I used VASP with rMS-RPBEl to calculate the Fermi velocity, density and volume per atom for 9 crystals that contain platinum. The table gives the values I obtained. I added the mean atomic mass for comparison. It is taken from the formula and is not an output of the calculations.

| crystal | structure | mean Fermi velocity (×10⁵ m/s) | density (g/cm³) | volume per atom (Å³) | mean atomic mass (u) |
|---|---|---|---|---|---|
| Ag3Pt | Cu3Au type | 8.2 | 13.05 | 16.495 | 129.7 |
| TiAlPt2 | P4/mmm | 3.9 | 13.10 | 14.731 | 116.3 |
| PtRh3 | I4/mmm | 4.3 | 14.95 | 13.986 | 126.0 |
| Pt2Si | I4/mmm | 10.4 | 15.11 | 15.320 | 139.4 |
| FeNiPt2 | P4/mmm | 4.1 | 15.69 | 13.358 | 126.2 |
| PtRu | WC type | 3.7 | 17.25 | 14.254 | 148.1 |
| Pt3Mo | I4/mmm | 4.4 | 18.93 | 14.938 | 170.3 |
| TaPt | P4/mmm | 6.4 | 19.60 | 15.928 | 188.0 |
| Pt3W | I4/mmm | 4.3 | 21.31 | 14.980 | 192.3 |

- Of all the crystals in the table, Pt2Si has the highest Fermi velocity (10.4 ×10⁵ m/s) and PtRu the lowest (3.7 ×10⁵ m/s).
- There is a rough trend in the table. The crystals with a higher Fermi velocity usually also have a larger volume per atom.
- An example that breaks the pattern is PtRh3 compared with TiAlPt2. Its Fermi velocity (4.3 ×10⁵ m/s) is higher than that of TiAlPt2 (3.9 ×10⁵ m/s), and still its volume per atom (13.986 Å³) is smaller than the 14.731 Å³ of TiAlPt2.